Point defects in crystals that contain indium: calculated distance to the site's neighbours and change in volume per atom

Listed below are 11 point defects in crystals that contain indium with their distance to the site's neighbours and change in volume per atom, all calculated with PBEsol using GPAW.

```
crystal	crystal structure	defect	mean distance to neighbours (Å)	change in volume (%)
InSb	I-4m2	25% Sn, −0.8% biaxial strain in the (001) plane	3.0542	0.54
InAu2SnBi2	R3m	12.5% As	2.7845	-1.83
In3As2P	I-4m2	16.7% Pb, −1.5% biaxial strain in the (001) plane	2.7513	3.02
In4SbAs3	P-43m	25% Cd	2.6550	-1.51
GaInCu2Se4	I-4	Hg-doped, cell of 32 atoms	2.6303	1.13
InCuSe2	I-42d	25% Cd	2.6155	-0.64
AlGa2In2As5	R3m	Hg-doped, cell of 30 atoms	2.5770	-0.51
Ga4In2SbAs5	Cm	25% Mg	2.5711	-1.10
InAs	zinc blende	12.5% Mn	2.4593	-3.08
ScIn3N4	Pm-3m	12.5% C	2.3037	1.10
In2O3	R-3c	25% Sn	2.1504	2.36
```

In this set, the change in volume per atom does not follow the distance to the site's neighbours in any clear way. A similar distance to the site's neighbours does not imply a similar change in volume per atom: InAu2SnBi2 with 12.5% As and In3As2P with 16.7% Pb have distances to the site's neighbours of 2.7845 Å and 2.7513 Å but changes in volume per atom of -1.83 % and 3.02 %.